Calculations with r2SCAN in the unnamed plane-wave code gave the minimum direct gap and volume per atom of 10 crystals of space group Cmmm. These values are collected in the table. The mean atomic mass was worked out from the formula. The calculations did not produce it.

| crystal | mean atomic mass (u) | minimum direct gap (eV) | volume per atom (Å³) |
|---|---|---|---|
| SnPb3Te4 | 156.34 | 0.634 | 34.263 |
| AgBiF4 | 65.47 | 1.952 | 18.063 |
| ZrHf2Pb3O9 | 80.92 | 2.912 | 14.239 |
| ZrSn2Pb3O9 | 72.95 | 3.147 | 13.854 |
| NbSbO4 | 46.44 | 0.625 | 13.395 |
| MoSeO6 | 33.86 | 0.515 | 13.127 |
| ZrHfO4 | 55.62 | 4.201 | 12.714 |
| InPO4 | 34.96 | 1.817 | 9.956 |
| Si3SnO8 | 27.58 | 4.350 | 8.796 |
| TiSi3O8 | 21.68 | 2.229 | 8.431 |

Where the volume per atom is larger, the mean atomic mass is mostly higher too. AgBiF4 and ZrHf2Pb3O9 break the tendency. With 18.063 Å³, the volume per atom of AgBiF4 is larger than the 14.239 Å³ of ZrHf2Pb3O9. Its mean atomic mass, 65.47 u, is lower than the 80.92 u of ZrHf2Pb3O9. Split the table in two. The 3 crystals that contain lead average 20.785 Å³ in volume per atom. The others average 12.069 Å³. SnPb3Te4 has the largest volume per atom in the table, at 34.263 Å³. TiSi3O8 has the smallest, at 8.431 Å³.